We calculated density, Drude plasma energy and formation energy for 12 crystals of two elements. The runs used PBE+D3(BJ) in VASP 6.6.1. Results are in the table. Mean atomic mass comes from the chemical formula, not from the calculations.

| crystal | structure | density (g/cm³) | Drude plasma energy (eV) | mean atomic mass (u) | formation energy (eV/atom) |
|---|---|---|---|---|---|
| InSb | P4/nmm | 7.122 | 4.010 | 118 | 0.0158 |
| InBi | P4/nmm | 9.117 | 4.024 | 162 | -0.0136 |
| Ga2Au | antifluorite | 9.770 | 7.639 | 112 | -0.2124 |
| Al2Au | antifluorite | 7.755 | 7.633 | 84 | -0.3957 |
| RhTe2 | CdI2 type | 8.530 | 5.659 | 119 | -0.4058 |
| NbTe2 | CdI2 type | 7.704 | 3.915 | 116 | -0.4206 |
| VSe2 | CdI2 type | 6.157 | 3.504 | 70 | -0.6869 |
| TaSe2 | R-3m | 8.735 | 4.473 | 113 | -0.7794 |
| TaSe2 | CdI2 type | 8.931 | 4.616 | 113 | -0.7899 |
| NbSe2 | R3m | 6.627 | 3.063 | 84 | -0.8542 |
| NbS2 | CdI2 type | 4.771 | 4.579 | 52 | -1.1423 |
| NbS2 | R3m | 4.701 | 3.140 | 52 | -1.1655 |

The Drude plasma energy ranges from 3.063 eV for NbSe2 to 7.639 eV for Ga2Au. Sorting by Drude plasma energy roughly sorts by density too. A higher Drude plasma energy mostly means a higher density. Al2Au and InBi go against this. Al2Au has the higher Drude plasma energy (7.633 eV against 4.024 eV), yet its density is lower: 7.755 g/cm³ against 9.117 g/cm³. TaSe2 (CdI2 type) (4.616 eV) and NbS2 (CdI2 type) (4.579 eV) are close in Drude plasma energy. Their density values, 8.931 g/cm³ and 4.771 g/cm³, are well apart.